# Computed electron affinity and minimum direct gap for films that contain tellurium

For 7 films that contain tellurium, the table gives the electron affinity and minimum direct gap as calculated with rSCAN in GPAW 26.7.0. We use crystal structures that were previously relaxed with PBE.

```
crystal           crystal structure    film  electron affinity (eV)  minimum direct gap (eV)
Cd2TeS(11-20)                   R3m   8.9 Å                   4.170                    1.705
ZnTe(110)               zinc blende  10.9 Å                   3.466                    2.051
GaCuTe2(11-20)                 R-3m   4.0 Å                   3.932                    1.704
ZnCd3Te2Se2(010)                 Cm  11.1 Å                   4.123                    1.631
Te5Se(100)                       P2  11.6 Å                   4.819                    0.621
BeTe(10-10)                wurtzite  13.8 Å                   3.099                    2.668
Ge2TeS(010)                      Cm   4.0 Å                   4.046                    1.448
```

The minimum direct gap ranges from 0.621 eV for Te5Se(100) to 2.668 eV for BeTe(10-10). The data show a broad trend in which the electron affinity is smaller where the minimum direct gap is larger. The tendency does not hold for Cd2TeS(11-20) and Ge2TeS(010). With a minimum direct gap of 1.705 eV, Cd2TeS(11-20) exceeds Ge2TeS(010) (1.448 eV) in this respect, but its electron affinity of 4.170 eV is larger than that of Ge2TeS(010), which is 4.046 eV.